### Calculated density and mean nearest-neighbour distance of crystals that contain nitrogen

For 15 crystals that contain nitrogen, density and mean nearest-neighbour distance were computed with UPET at the PET-MAD-S 1.6+D3(BJ) level and are collected below. The mean atomic mass is not a calculated result but follows from the formula.

```
crystal            mean atomic mass (u)  density (g/cm³)  mean nearest-neighbour distance (Å)
AlBN2 (P3m1)                      16.45             3.36                                1.639
Al3InB2N6 (P1)                    25.12             4.53                                1.707
AlN (zinc blende)                 20.49             3.29                                1.886
Al3Ga2InN6 (P3m1)                 34.94             5.07                                1.919
YAl6GaIn4N12 (P1)                 39.50             5.25                                1.942
Ga3InN4 (P3m1)                    47.50             6.43                                1.958
GaInN2 (Cm)                       53.14             6.66                                2.005
GaIn3N4 (Cm)                      58.78             6.82                                2.045
InAlN2 (R-3m)                     42.45             6.87                                2.129
Sc2AlN3 (P-3m1)                   26.49             4.34                                2.145
Li5NCl2 (R-3m)                    14.95             1.89                                2.165
ScGa2InN4 (R3m)                   44.41             7.01                                2.172
ZrTiN2Cl2 (Pmm2)                  39.67             3.59                                2.208
Y2Sc3N5 (C2/m)                    38.27             5.07                                2.241
Ba3AsN (Pm-3m)                   100.18             5.43                                2.897
```

With 7.01 g/cm³, the density of ScGa2InN4 is the highest in the set. At the other end, Li5NCl2 has 1.89 g/cm³. In general, mean atomic mass and density rise together in this set.

This does not hold for Ba3AsN and InAlN2: Ba3AsN has the higher mean atomic mass (100.18 u against 42.45 u), but its density is lower (5.43 g/cm³ against 6.87 g/cm³). Ba3AsN is less dense than InAlN2 despite its heavier atoms because each atom takes up more room, 30.640 Å³ against 10.258 Å³. Density is mean atomic mass divided by volume per atom, so the larger volume accounts for the difference. ZrTiN2Cl2 and Al3Ga2InN6 also deviate from this trend. Although ZrTiN2Cl2 has the higher mean atomic mass (39.67 u against 34.94 u for Al3Ga2InN6), its density is lower, at 3.59 g/cm³ compared with 5.07 g/cm³. The lower density of ZrTiN2Cl2 compared with Al3Ga2InN6, despite heavier atoms, follows from the room its atoms occupy: the volume per atom is 18.359 Å³ against 11.453 Å³. Density is mean atomic mass divided by volume per atom. On average, density is 6.08 g/cm³ for the 8 crystals that contain indium and 3.85 g/cm³ for the rest.